Below are calculated density, formation energy and volume per atom for 15 crystals that contain copper. The calculations used r2SCAN and ran in the unnamed code. No calculation went into the mean atomic mass. The formula determines it.

```
crystal         structure  density (g/cm³)  formation energy (eV/atom)  mean atomic mass (u)  volume per atom (Å³)
Ba3Cu4PbTe8          I4mm              6.4                       -0.86                   118                 30.68
CdCu2SiTe3Se           Cm              5.7                       -0.28                    91                 26.53
CuGeAsSe              R3m              5.5                       -0.20                    73                 21.74
ZrHfCu               I4mm              9.7                       -0.15                   111                 18.93
Sc3CuO              Pm-3m              4.4                       -1.39                    43                 16.14
InCuPd2             P-6m2             10.2                       -0.16                    98                 15.97
TiCuIrW              P4mm             14.0                       -0.17                   122                 14.48
Ti3Co2Cu           P4/mmm              6.8                       -0.21                    54                 13.30
Ni2CuSn              P3m1              9.6                       -0.06                    75                 12.99
Cu2Ir           CdI2 type             14.0                        0.06                   106                 12.66
Cu2Pt         cubic Laves             14.2                       -0.07                   107                 12.60
V3Cu2              I4/mmm              7.4                        0.01                    56                 12.54
Cu2Ru                Immm             10.2                        0.31                    76                 12.34
Na2CuF4            P2_1/c              3.7                       -2.51                    27                 12.00
Al4Ni11Cu           Pm-3m              7.7                       -0.36                    51                 11.06
```

As a rule, the density goes up with the formation energy. It is a tendency, not a law. V3Cu2 and TiCuIrW go against the trend. The formation energy is 0.01 eV/atom for V3Cu2 and -0.17 eV/atom for TiCuIrW. But the density is 7.4 g/cm³ for V3Cu2 and 14.0 g/cm³ for TiCuIrW, so it is lower for V3Cu2. Cu2Ru and Cu2Pt also go against the trend. Cu2Ru has the higher formation energy, 0.31 eV/atom against -0.07 eV/atom. Yet its density is lower, at 10.2 g/cm³ against 14.2 g/cm³. At the top for formation energy stands Cu2Ru, with 0.31 eV/atom. At the bottom stands Na2CuF4, with -2.51 eV/atom.